**Calculated effective hole mass and mean nearest-neighbour distance of crystals of space group Pm**

Calculations with PBE, carried out in SIESTA 5.4.2, give the effective hole mass and mean nearest-neighbour distance of the 8 crystals of space group Pm listed below.

| crystal | hole mass (mₑ) | mean nearest-neighbour distance (Å) |
|---|---|---|
| Ta2NbVO10 | 2.4 | 1.826 |
| LaYH2O4 | 2.3 | 1.658 |
| TiWO5 | 1.9 | 1.860 |
| MgZnCd2O4 | 0.4 | 2.061 |
| MgZn3SeS3 | 0.4 | 2.399 |
| MgCdCu4Si2Se8 | 0.3 | 2.399 |
| Ga3InN4 | 0.3 | 1.993 |
| AlGa2TlP4 | 0.2 | 2.423 |

Of all the entries, AlGa2TlP4 reaches the largest mean nearest-neighbour distance and LaYH2O4 the smallest mean nearest-neighbour distance, at 2.423 Å and 1.658 Å respectively. A tendency can be seen for the effective hole mass to be smaller in crystals whose mean nearest-neighbour distance is larger. For MgZn3SeS3 and Ga3InN4 the tendency does not hold. With 2.399 Å, the mean nearest-neighbour distance of MgZn3SeS3 is larger than the 1.993 Å of Ga3InN4, yet its effective hole mass, 0.4 mₑ, is larger than 0.3 mₑ.